**Calculated substitution energy, distance to the site's neighbours and change in volume per atom for a set of mercury-doped crystals**

For 17 mercury-doped crystals, the substitution energy, distance to the site's neighbours and change in volume per atom given here were obtained from calculations with PET-OMat-S, performed in UPET.

<table>
<tr><th>crystal</th><th>crystal structure</th><th>defect</th><th>substitution energy (eV)</th><th>mean distance to neighbours (Å)</th><th>change in volume (%)</th></tr>
<tr><td>In2Au</td><td>antifluorite</td><td>Hg-doped, cell of 24 atoms</td><td>1.027</td><td>2.9914</td><td>3.396</td></tr>
<tr><td>AuPd</td><td>R-3m</td><td>Hg-doped, cell of 32 atoms</td><td>-0.040</td><td>2.8833</td><td>0.550</td></tr>
<tr><td>NbAl10W</td><td>P312</td><td>Hg-doped, cell of 48 atoms</td><td>1.762</td><td>2.8816</td><td>1.239</td></tr>
<tr><td>MgCu2GeTe4</td><td>I-42m</td><td>Hg-doped, cell of 40 atoms</td><td>0.309</td><td>2.8599</td><td>2.100</td></tr>
<tr><td>Al3Sb2P</td><td>Imm2</td><td>Hg-doped, cell of 30 atoms</td><td>1.105</td><td>2.7229</td><td>1.349</td></tr>
<tr><td>GaIn3As4</td><td>R3m</td><td>Hg-doped, cell of 32 atoms</td><td>1.026</td><td>2.6761</td><td>0.961</td></tr>
<tr><td>TaAlCo2</td><td>Heusler</td><td>Hg-doped, cell of 32 atoms</td><td>2.289</td><td>2.6745</td><td>1.263</td></tr>
<tr><td>ScAlCl6</td><td>R-3</td><td>Hg-doped, cell of 32 atoms</td><td>4.573</td><td>2.6441</td><td>5.038</td></tr>
<tr><td>Zn5SeS4</td><td>I-4</td><td>Hg-doped, cell of 30 atoms</td><td>1.471</td><td>2.5622</td><td>1.926</td></tr>
<tr><td>AlB2P3</td><td>Cmc2_1</td><td>Hg-doped, cell of 72 atoms</td><td>2.073</td><td>2.4766</td><td>0.510</td></tr>
<tr><td>Li2TaNbO6</td><td>R3</td><td>Hg-doped, cell of 40 atoms</td><td>4.904</td><td>2.4579</td><td>3.524</td></tr>
<tr><td>Al2PN</td><td>P3m1</td><td>Hg-doped, −0.5% biaxial strain in the (0001) plane, cell of 36 atoms</td><td>2.341</td><td>2.4545</td><td>1.339</td></tr>
<tr><td>Sc2InN3</td><td>P-3m1</td><td>Hg-doped, +3% biaxial strain in the (0001) plane, cell of 24 atoms</td><td>3.057</td><td>2.4436</td><td>0.319</td></tr>
<tr><td>Sc3InN4</td><td>I4/mmm</td><td>Hg-doped, cell of 32 atoms</td><td>2.971</td><td>2.3901</td><td>0.828</td></tr>
<tr><td>TiZnO3</td><td>R-3</td><td>Hg-doped, cell of 40 atoms</td><td>2.996</td><td>2.3523</td><td>2.422</td></tr>
<tr><td>CsCdF3</td><td>cubic perovskite</td><td>Hg-doped, cell of 40 atoms</td><td>2.354</td><td>2.3340</td><td>0.943</td></tr>
<tr><td>GaInN2</td><td>P3m1</td><td>Hg-doped, cell of 36 atoms</td><td>3.008</td><td>2.2634</td><td>0.512</td></tr>
</table>

The largest distance to the site's neighbours in the table belongs to Hg-doped In2Au, with 2.9914 Å. The smallest distance to the site's neighbours is that of Hg-doped GaInN2, with 2.2634 Å. The table shows a tendency for the substitution energy to decrease as the distance to the site's neighbours increases, such that crystals with a larger distance to the site's neighbours mostly have a lower substitution energy. One deviation concerns Hg-doped ScAlCl6 and Hg-doped CsCdF3. The distance to the site's neighbours is larger for Hg-doped ScAlCl6, at 2.6441 Å against 2.3340 Å, but the substitution energy of Hg-doped ScAlCl6, 4.573 eV, is higher than that of Hg-doped CsCdF3, 2.354 eV. In the comparison of Hg-doped Li2TaNbO6 with Hg-doped TiZnO3, the expected relation is again not observed: Hg-doped Li2TaNbO6 shows the larger distance to the site's neighbours (2.4579 Å versus 2.3523 Å), and yet its substitution energy of 4.904 eV is higher than the value of 2.996 eV for Hg-doped TiZnO3. A comparison of averages gives a mean distance to the site's neighbours of 2.3879 Å for the 4 crystals that contain nitrogen, against 2.6551 Å for all other entries.